Summary of calculated band gap and electronic permittivity in crystals that contain oxygen

This table covers 12 crystals that contain oxygen. The band gap and electronic permittivity shown for each were computed with PBE, and the runs were done in VASP.

| crystal | band gap (eV) | electronic relative permittivity |
|---|---|---|
| Li2AlGaO4 (C2/m) | 4.5 | 3.420 |
| SrHfO3 (cubic perovskite) | 3.7 | 4.362 |
| Ba2CaTeO6 (I4/m) | 3.1 | 3.943 |
| MgZn2GeO4 (P3m1) | 1.0 | 5.290 |
| WTeO6 (R-3) | 1.6 | 6.072 |
| ZrTiO4 (I4_1md) | 2.3 | 6.356 |
| Hf2TiGeO8 (Pmmm) | 1.7 | 5.462 |
| HfTiO4 (F-43m) | 4.0 | 2.697 |
| RbCa4AsO3 (P-6m2) | 1.3 | 4.352 |
| SiO2 (P2_13) | 5.6 | 2.185 |
| Ca2ZrTiO6 (I4/m) | 2.9 | 5.366 |
| Na4B2O5 (C2/c) | 3.7 | 2.437 |

The band gap and the electronic permittivity tend to move in opposite directions, so a larger band gap usually comes with a lower electronic permittivity. One exception is ZrTiO4, with a band gap of 2.3 eV and an electronic permittivity of 6.356, compared with MgZn2GeO4, with a band gap of 1.0 eV and an electronic permittivity of 5.290. Its band gap is larger, but its electronic permittivity is higher. Of all the crystals listed, SiO2 has the largest band gap (5.6 eV) and MgZn2GeO4 the smallest (1.0 eV). Calculated with PBE, band gaps are as a rule smaller than those found by measurement.